Calculated densities of states near the Fermi level for crystals of three elements

I calculated the densities of states near the Fermi level of 9 crystals of three elements with PBE in CP2K 2026.2, and the results are in the table below. The structures used here come from an earlier relaxation with PBEsol, not with the method used for these values. I added the mean atomic mass for comparison. It comes from the formula, not from the calculations.

| crystal | structure | mean atomic mass (u) | DOS within 0.2 eV of the Fermi level (states/eV per atom) |
|---|---|---|---|
| Ta2W2Mo | Fmm2 | 165.11 | 0.553 |
| Al3Ni2Pt | Cmmm | 65.57 | 0.391 |
| LaTiO3 | cubic perovskite | 46.95 | 0.357 |
| ZrHfSe4 | R-3m | 97.60 | 0.312 |
| Zr2HfN3 | Immm | 67.16 | 0.312 |
| In2Au3Sn | C2/m | 156.54 | 0.291 |
| TaVP2 | Pmm2 | 73.46 | 0.241 |
| PdPt5Ge3 | Amm2 | 144.41 | 0.231 |
| Al3NiPt | P3m1 | 66.94 | 0.207 |

The mean atomic mass does not follow the density of states near the Fermi level in any obvious pattern here.